### Calculated mean nearest-neighbour distance and density of crystals of space group I4_1/amd that contain silicon

For 17 crystals of space group I4_1/amd that contain silicon, the table gives the mean nearest-neighbour distance and density obtained from MACE-MPA-0 calculations in MACE 0.3.16.

\begin{tabular}{lrr}
\hline
crystal & mean nearest-neighbour distance (Å) & density (g/cm³) \\
\hline
HfSiO4 & 1.72 & 6.81 \\
SnSiO4 & 1.72 & 5.32 \\
ZrSiO4 & 1.73 & 4.47 \\
ThSiO4 & 1.78 & 6.51 \\
SiO2 & 1.78 & 3.72 \\
HfSiS4 & 2.21 & 4.38 \\
CoNiSi4 & 2.33 & 4.84 \\
CoRuSi4 & 2.35 & 5.39 \\
CoPtSi4 & 2.37 & 6.96 \\
HfSiSe4 & 2.37 & 5.61 \\
Si & 2.49 & 3.07 \\
CaSi2 & 2.56 & 2.62 \\
VWSi4 & 2.58 & 7.30 \\
SrSi2 & 2.61 & 3.51 \\
WMoSi4 & 2.61 & 8.02 \\
ThSi2 & 2.64 & 7.86 \\
LaSi2 & 2.64 & 5.04 \\
\hline
\end{tabular}

With a mean nearest-neighbour distance of 2.58 Å for VWSi4 and 2.61 Å for SrSi2, the two are almost alike in this respect, while their densities of 7.30 g/cm³ and 3.51 g/cm³ differ clearly. Across this set, the density does not follow the mean nearest-neighbour distance in any clear way.